The Fermi velocity, net spin moment per atom and degree of spin polarisation near the Fermi level given here for 11 crystals of two elements are calculated values, obtained with PBEsol in FLEUR.

```
crystal	structure	mean Fermi velocity (×10⁵ m/s)	net moment per atom (μB)	degree of spin polarisation (%)
Ni2Pd	Immm	2.5	0.6	80.67
NiPd	Pmmn	2.3	0.5	78.04
Ni3Pd	P4/mmm	2.4	0.5	73.90
FeNi3	R-3m	2.7	1.1	63.07
MnFe3	Cmmm	3.0	1.8	42.09
FeSe	NiAs type	2.7	0.9	37.98
FeCo	I4_1/amd	2.7	2.0	35.09
MnSb	NiAs type	3.1	1.4	24.87
IrRu	Cmmm	4.4	0.3	20.46
Al2Co	CdI2 type	4.5	0.1	4.36
HfCu	CsCl type	2.7	0.1	1.59
```

Among the crystals listed, Al2Co has the highest Fermi velocity, at 4.5 ×10⁵ m/s, and NiPd the lowest, at 2.3 ×10⁵ m/s. A higher degree of spin polarisation near the Fermi level is in general accompanied by a lower Fermi velocity.

The tendency is not followed by MnSb and HfCu. Although the degree of spin polarisation near the Fermi level of MnSb is higher (24.87 % against 1.59 %), its Fermi velocity is higher than that of HfCu (3.1 ×10⁵ m/s against 2.7 ×10⁵ m/s). Averaged over the 3 crystals that contain palladium, the Fermi velocity is 2.4 ×10⁵ m/s, compared with 3.2 ×10⁵ m/s for the rest of the table.